**Formation energy, refractive index, maximum zone-centre phonon frequency without LO shift and static permittivity calculated for crystals that contain selenium**

We calculated the formation energy, refractive index, maximum zone-centre phonon frequency without LO shift and static permittivity of 7 crystals that contain selenium with PBEsol in the unnamed plane-wave code. The table gives the values.

```
crystal        structure  formation energy (eV/atom)  long-wavelength refractive index  max. phonon at Γ, no LO shift (cm⁻¹)  static relative permittivity
AlSe                Pnnm                       -0.59                             2.647                                430.39                          9.79
Mg2AlAgSe4         I-42m                       -0.90                             2.418                                349.71                          8.18
Mg3Zn2CdSe3S3       P31m                       -1.02                             2.363                                341.55                          8.51
Mg2Zn2CdSe5         Imm2                       -0.86                             2.499                                330.02                          9.16
Mg4Se3S            P-6m2                       -1.25                             2.249                                285.35                         14.08
Ba5SeS4             C2/m                       -2.14                             2.258                                210.60                         14.65
LaYSe3              Pnma                       -1.95                             2.905                                209.82                         21.45
```

Crystals with a higher maximum zone-centre phonon frequency without LO shift mostly had a higher formation energy as well. The tendency did not hold for Mg2AlAgSe4 and Mg2Zn2CdSe5. Although the maximum zone-centre phonon frequency without LO shift of Mg2AlAgSe4 was higher (349.71 cm⁻¹, compared with 330.02 cm⁻¹), its formation energy came out lower (-0.90 eV/atom, compared with -0.86 eV/atom). In this set, the formation energy was highest for AlSe, with -0.59 eV/atom, and lowest for Ba5SeS4, with -2.14 eV/atom.